Calculated formation energy and minimum optical phonon frequency for crystals of space group P-6m2

The following 12 crystals of space group P-6m2 were calculated with PET-MAD-S 1.6. The program was UPET 0.3.1. The table shows their formation energy and minimum optical phonon frequency.

| crystal | formation energy (eV/atom) | min. optical phonon at Γ (cm⁻¹) |
|---|---|---|
| Na2TlBC2 | 1.07 | -138.97 |
| ZrV9 | 0.35 | -124.14 |
| InCu3PdBi | 0.08 | -50.30 |
| Ga2CuSnN4 | 0.07 | 42.05 |
| Cd2Cu2AsP | 0.03 | -58.18 |
| Ru2Mo3N5 | -0.02 | -146.84 |
| WMo3N4 | -0.48 | 97.15 |
| HfMo3N4 | -0.67 | 96.22 |
| Nb2Mo3N5 | -0.79 | 78.69 |
| ZnCdPF | -1.06 | 56.09 |
| SrPtSb | -1.08 | 65.28 |
| Sc5GaN6 | -1.79 | 128.98 |

The formation energy and the minimum optical phonon frequency tend to move in opposite directions. Where the formation energy is higher, the minimum optical phonon frequency is mostly lower. Compare InCu3PdBi and Ru2Mo3N5. The formation energy of InCu3PdBi is higher, at 0.08 eV/atom against -0.02 eV/atom. Yet its minimum optical phonon frequency is higher: -50.30 cm⁻¹ against -146.84 cm⁻¹. The same holds for WMo3N4 and ZnCdPF. The formation energy of WMo3N4 is -0.48 eV/atom, and that of ZnCdPF is -1.06 eV/atom. Thus WMo3N4 has the higher formation energy. Its minimum optical phonon frequency of 97.15 cm⁻¹ is nevertheless higher than the 56.09 cm⁻¹ of ZnCdPF. At the top of the range lies Na2TlBC2, with a formation energy of 1.07 eV/atom. At the bottom lies Sc5GaN6, with -1.79 eV/atom.

Negative values in this phonon table should be read as imaginary frequencies. Where such a frequency appears, the structure is not stable in the form given.